### Point defects in crystals that contain copper, computed distance to the site's neighbours, density of states near the Fermi level and change in volume per atom

This table holds calculated distance to the site's neighbours, density of states near the Fermi level and change in volume per atom for 12 point defects in crystals that contain copper. The calculations used r2SCAN as implemented in VASP.

| crystal | crystal structure | defect | mean distance to neighbours (Å) | DOS within 0.4 eV of the Fermi level (states/eV per atom) | change in volume (%) |
|---|---|---|---|---|---|
| Cu | fcc | Ta-doped, cell of 27 atoms | 2.5899 | 0.42 | 2.83 |
| Ga2Cu | P4/mmm | Ni-doped, cell of 24 atoms | 2.6241 | 0.26 | -0.82 |
| Cu3Au | Cu3Au type | Ni-doped, cell of 32 atoms | 2.5549 | 0.28 | -1.83 |
| Al2CuPt | P4mm | Au-doped, cell of 32 atoms | 2.7485 | 0.30 | 0.58 |
| NiCuSb2 | P-3m1 | 11.1% Al | 2.7139 | 0.38 | 1.94 |
| TlCu2Se2 | I4/mmm | 25% S | 2.3240 | 0.51 | -2.18 |
| ZnCuO2 | P3m1 | 25% Ga | 1.8734 | 0.53 | 0.88 |
| Al2CuAg | R3m | 25% Au | 2.7890 | 0.29 | 2.38 |
| MgCu2O3 | Pmmn | 16.7% F | 2.2508 | 0.45 | 4.16 |
| CuO | zinc blende | 12.5% N | 1.8456 | 0.97 | -0.78 |
| Cu3AsS4 | P-43m | Ag-doped, cell of 32 atoms | 2.4806 | 0.35 | 1.93 |
| Cu2Sb | P4/nmm | 25% Sn | 2.7519 | 0.29 | -0.78 |

In most cases, the density of states near the Fermi level is lower where the distance to the site's neighbours is larger. Au-doped Al2CuPt has a larger distance to the site's neighbours than Ni-doped Cu3Au (2.7485 Å against 2.5549 Å). Its density of states near the Fermi level is nevertheless higher: 0.30 states/eV per atom against 0.28 states/eV per atom. Averaged over the 3 crystals that contain oxygen, the distance to the site's neighbours is 1.9899 Å. Averaged over the others, it is 2.6196 Å. Of all entries, Al2CuAg with 25% Au shows the largest distance to the site's neighbours (2.7890 Å) and CuO with 12.5% N the smallest distance to the site's neighbours (1.8456 Å). Similar distance to the site's neighbours, different density of states near the Fermi level: ZnCuO2 with 25% Ga with 1.8734 Å and 0.53 states/eV per atom, CuO with 12.5% N with 1.8456 Å and 0.97 states/eV per atom.